### Calculated net spin moment per atom and density of states near the Fermi level of crystals that contain manganese

Listed below are 15 crystals that contain manganese together with their net spin moment per atom and density of states near the Fermi level, as calculated in GPAW at the r2SCAN level.

```
crystal,structure,net moment per atom (μB),DOS within 0.2 eV of the Fermi level (states/eV per atom)
SrMnInO4,I4mm,0.5,0.209
MnFeBi2O6,R-3,0.7,0.219
MnCo2Se4,C2/m,0.7,0.190
MnPtO2,R-3m,1.0,0.447
MnCu2Sn,Cmcm,1.0,0.400
MnGaPd2,Heusler,1.1,0.426
Mn2Cd2Te3Se,P3m1,1.2,0.056
Mn2Ni5Pt,P4/mmm,1.4,0.480
MnPtSn,P4_2/mmc,1.5,0.361
MnPtAs,P4_2/mmc,1.5,0.356
MnRu,CsCl type,1.6,0.507
MnFe2NiPt2,P4/mmm,2.0,0.737
Mn2CoPt,P4/mmm,2.3,0.447
MnNi,CsCl type,2.4,0.527
Mn3Ge,P6_3/mmc,2.6,0.693
```

Of the crystals listed, MnFe2NiPt2 has the highest density of states near the Fermi level (0.737 states/eV per atom) and Mn2Cd2Te3Se the lowest (0.056 states/eV per atom). As a general trend, a crystal with a higher density of states near the Fermi level tends to have a larger net spin moment per atom too. The trend does not hold for MnPtO2 and MnPtAs. Although the density of states near the Fermi level of MnPtO2 is higher (0.447 states/eV per atom against 0.356 states/eV per atom), its net spin moment per atom of 1.0 μB is smaller than the 1.5 μB of MnPtAs. The 3 crystals that contain nickel have a mean density of states near the Fermi level of 0.581 states/eV per atom, the others a mean of 0.359 states/eV per atom.